Shear modulus, band gap and bulk modulus of crystals that contain tellurium: calculated values

For 12 crystals that contain tellurium, the shear modulus, band gap and bulk modulus were computed with LDA in GPAW, and the results appear in the table.

\begin{tabular}{lrrrr}
\hline
crystal & structure & shear modulus (GPa) & band gap (eV) & bulk modulus (GPa) \\
\hline
Cs2TeCl6 & Fm-3m & 10 & 2.292 & 19.66 \\
LiIn2AgTe4 & I-4 & 13 & 0.823 & 37.60 \\
MgHg2Te3 & P3m1 & 13 & 0.000 & 43.90 \\
Cd2TeSe & P-4m2 & 16 & 0.359 & 52.40 \\
ZnHgTeSe & R3m & 18 & 0.000 & 53.76 \\
Ga2TeSe & P3m1 & 19 & 0.267 & 30.75 \\
BeCd2Te2S & I-4m2 & 23 & 0.940 & 58.57 \\
LiYTe2 & R-3m & 24 & 0.628 & 39.74 \\
CrAgTeSe & R3m & 24 & 0.000 & 67.31 \\
CeTe & rock salt & 28 & 0.000 & 62.89 \\
ZnTe & rock salt & 30 & 0.000 & 71.54 \\
CuBTe2 & I-42d & 49 & 1.048 & 87.20 \\
\hline
\end{tabular}

Among these crystals, CuBTe2 had the highest bulk modulus, at 87.20 GPa, and Cs2TeCl6 the lowest, at 19.66 GPa. Crystals with a higher bulk modulus mostly had a higher shear modulus as well. A counterexample came from MgHg2Te3 and Ga2TeSe: with 43.90 GPa the bulk modulus of MgHg2Te3 was higher than the 30.75 GPa of Ga2TeSe, but its shear modulus of 13 GPa was lower than 19 GPa.